**Crystals of three elements: volumes per atom**

Calculations with MACE-MPA-0, carried out in MACE 0.3.16, yielded the volumes per atom of the 11 crystals of three elements shown in the table. The column of mean atomic mass is taken from the formulae and does not depend on the calculations.

| crystal | structure | mean atomic mass (u) | volume per atom (Å³) |
|---|---|---|---|
| TaMnB4 | R3m | 46.52 | 8.8 |
| HfVSe4 | Cmmm | 90.89 | 23.9 |
| CdSb2O6 | P-31m | 50.21 | 13.4 |
| LiRu2W | Heusler | 98.23 | 13.8 |
| Mn3AlIr4 | Im-3m | 120.08 | 14.0 |
| MnNi6Pt | Pmm2 | 75.27 | 11.8 |
| VFeC | P3m1 | 39.60 | 10.0 |
| La2CuO4 | Cmce | 57.91 | 14.0 |
| ZrPtSi | Pnma | 104.80 | 16.6 |
| TiCoCu2 | Pmmm | 58.47 | 12.8 |
| Ge2B12C | Cm | 19.13 | 9.4 |

With 23.9 Å³, the volume per atom of HfVSe4 is the largest in the table. That of TaMnB4, 8.8 Å³, is the smallest. As a rule, crystals whose mean atomic mass is higher also have a larger volume per atom. An exception is formed by Mn3AlIr4 and HfVSe4: Mn3AlIr4 has the higher mean atomic mass (120.08 u against 90.89 u), yet its volume per atom is smaller (14.0 Å³ against 23.9 Å³). MnNi6Pt and CdSb2O6 constitute a further case that runs counter to the tendency. The mean atomic mass is higher for MnNi6Pt, at 75.27 u versus 50.21 u, whereas the volume per atom is smaller for MnNi6Pt (11.8 Å³) than for CdSb2O6 (13.4 Å³).